Maximum gap near the Fermi level and defect formation energy of point defects in crystals that contain oxygen

The table that follows gathers 9 point defects in crystals that contain oxygen together with their maximum gap near the Fermi level and defect formation energy. The values are not measured but calculated, with LDA as implemented in VASP.

<table>
<tr><th>crystal</th><th>crystal structure</th><th>defect</th><th>max. gap near the Fermi level (eV)</th><th>defect formation energy (eV)</th></tr>
<tr><td>CaMg3O8</td><td>R-3</td><td>Ca-on-Mg antisite, cell of 24 atoms</td><td>3.1</td><td>-0.23</td></tr>
<tr><td>AlInO3</td><td>R32</td><td>H interstitial, cell of 41 atoms</td><td>2.5</td><td>1.80</td></tr>
<tr><td>ZrHfO4</td><td>I4_1/a</td><td>Hf interstitial, cell of 25 atoms</td><td>1.6</td><td>2.63</td></tr>
<tr><td>Mg2NbAlO6</td><td>R3</td><td>O vacancy (site 2 of 2), cell of 39 atoms</td><td>2.8</td><td>7.19</td></tr>
<tr><td>Mg2ZnO3</td><td>P-3m1</td><td>O vacancy (site 3 of 4), cell of 47 atoms</td><td>1.1</td><td>7.53</td></tr>
<tr><td>La2Si3O9</td><td>P6_3/m</td><td>O interstitial, cell of 29 atoms</td><td>4.3</td><td>0.83</td></tr>
<tr><td>LaYTa2O8</td><td>C2</td><td>H interstitial, cell of 25 atoms</td><td>3.6</td><td>1.49</td></tr>
<tr><td>Mg3Zn5O8</td><td>Amm2</td><td>Zn vacancy (site 3 of 3), cell of 31 atoms</td><td>1.7</td><td>6.22</td></tr>
<tr><td>Mg4CdCuO6</td><td>P2/m</td><td>O vacancy (site 4 of 4), cell of 23 atoms</td><td>0.2</td><td>5.27</td></tr>
</table>

- On the whole, crystals with a higher defect formation energy have a smaller maximum gap near the Fermi level, although there are exceptions.
- I note an exception in the O vacancy in Mg2NbAlO6 and the Hf interstitial in ZrHfO4. Although the O vacancy in Mg2NbAlO6 has a higher defect formation energy (7.19 eV) than the Hf interstitial in ZrHfO4 (2.63 eV), its maximum gap near the Fermi level of 2.8 eV is larger than the 1.6 eV found for the Hf interstitial in ZrHfO4.
- The mean maximum gap near the Fermi level is 1.8 eV for the 5 crystals that contain magnesium and 3.0 eV for all the others.
- No crystal in the table exceeds the O interstitial in La2Si3O9 in maximum gap near the Fermi level (4.3 eV), and none falls below the O vacancy in Mg4CdCuO6 (0.2 eV).

All defect energies refer to neutral defects, with atoms exchanged with the pure elements.